# Formation energy, volume per atom, density and band gap of crystals of space group R-3m that contain fluorine

The table below lists the formation energy, volume per atom, density and band gap of 11 crystals of space group R-3m that contain fluorine, calculated with WC in SIESTA.

```
crystal  formation energy (eV/atom)  volume per atom (Å³)  density (g/cm³)  band gap (eV)
LaOF                          -4.01                 15.68            6.138            4.3
CaPbF4                        -3.37                 15.08            5.933            4.6
LuSF                          -3.03                 18.00            6.950            2.1
Na4LiF5                       -2.82                 11.76            2.738            6.4
K4LiF5                        -2.81                 16.62            2.581            6.2
BaPbF6                        -2.77                 15.82            6.017            2.4
Rb4LiF5                       -2.76                 19.32            3.815            5.7
LuTeF                         -2.49                 22.62            7.868            0.2
LiIn4F5                       -1.81                 15.49            6.015            0.0
LiAg4F5                       -1.35                 12.83            6.902            0.0
Au2O3F                        -0.04                 15.86            8.044            0.0
```

The band gap and the formation energy mostly moved in opposite directions: where the band gap was larger, the formation energy was usually lower. Comparing Rb4LiF5 with LuSF gave an exception. Rb4LiF5 had a larger band gap, 5.7 eV against 2.1 eV, and still a formation energy that was higher, -2.76 eV/atom against -3.03 eV/atom. Along Na4LiF5 -2.82 eV/atom, K4LiF5 -2.81 eV/atom, Rb4LiF5 -2.76 eV/atom, with one element stepping down its group, each step raised the formation energy.